Each row holds one of 13 crystals that contain carbon, together with its c-axis product of resistivity and mean free path and Poisson's ratio. The values come from PBEsol calculations run in VASP 6.6.1.

```
crystal           c-axis product of resistivity and mean free path (×10⁻¹⁶ Ω m²)  Poisson's ratio
Ta2NbC3 (I4/mmm)                                                            20.9             0.21
WSiC2 (P-4m2)                                                                8.4             0.36
NbVCN (P3m1)                                                                 9.5             0.29
TiMo2CN2 (P-6m2)                                                            51.4             0.22
Ti2GaC (R-3m)                                                               39.1             0.22
Hf2TiC2N (P3m1)                                                             20.2             0.20
YC2 (P6/mmm)                                                                 8.0             0.26
ZrHfCO (P3m1)                                                               13.1             0.25
NbVC2 (P-6m2)                                                                5.6             0.30
Nb2CN (P4/mmm)                                                               5.6             0.26
TaMo2CN2 (P3m1)                                                             17.2             0.25
HfTiPC (P4/mmm)                                                              9.5             0.23
TiTaC2 (P4/mmm)                                                              9.4             0.20
```

Of the entries, 5 contain titanium. Their mean c-axis product of resistivity and mean free path is 25.9 ×10⁻¹⁶ Ω m², while the remaining crystals average 11.0 ×10⁻¹⁶ Ω m². A higher Poisson's ratio usually comes with a smaller c-axis product of resistivity and mean free path in this table, with some exceptions. One exception is TaMo2CN2: its Poisson's ratio is higher than that of TiTaC2 (0.25 against 0.20), yet its c-axis product of resistivity and mean free path is larger, at 17.2 ×10⁻¹⁶ Ω m² against 9.4 ×10⁻¹⁶ Ω m². Likewise, TiMo2CN2 has a higher Poisson's ratio than Hf2TiC2N (0.22 and 0.20, respectively), while its c-axis product of resistivity and mean free path is larger than that of Hf2TiC2N (51.4 ×10⁻¹⁶ Ω m² against 20.2 ×10⁻¹⁶ Ω m²). Not all of the crystals here are known to be makeable, and calculations like these cannot show it. Some exist only on paper.